A table of films with (100) faces with their density of states near the Fermi level and work function

Below are 12 films with (100) faces. Their density of states near the Fermi level and work function come from PBE calculations carried out in CP2K. Before these calculations, the crystal structures had been relaxed with PBEsol.

\begin{tabular}{lrrrr}
\hline
crystal & crystal structure & film & DOS within 0.2 eV of the Fermi level (states/eV per atom) & work function (eV) \\
\hline
InAu3(100) & Pmmn & 9.4 Å & 0.408 & 4.90 \\
BaMg2Pb2(100) & P4/nmm & 7.4 Å & 0.543 & 3.56 \\
TiNiSi2(100) & Pmmn & 7.7 Å & 0.546 & 4.72 \\
WSiGe(100) & P4/nmm & 9.8 Å & 0.552 & 4.75 \\
NiSi(100) & Pnma & 7.7 Å & 0.581 & 4.76 \\
CuSe2(100) & Pnnm & 7.5 Å & 0.597 & 4.95 \\
TiSi(100) & Cmmm & 10.9 Å & 0.637 & 3.89 \\
In2WMoAs2(100) & C2/m & 14.0 Å & 0.645 & 4.06 \\
TiRuO4(100) & Cmmm & 6.5 Å & 0.684 & 5.75 \\
AlCo2Ni(100) & I4/mmm & 3.5 Å & 0.847 & 4.45 \\
SrRuO3(100) & Pnma & 8.2 Å & 0.878 & 4.57 \\
Nb3V(100) & Pmma & 9.6 Å & 1.072 & 3.75 \\
\hline
\end{tabular}

The work function ranges from 3.56 eV for BaMg2Pb2(100) to 5.75 eV for TiRuO4(100). The density of states near the Fermi level does not follow the work function in any clear way here.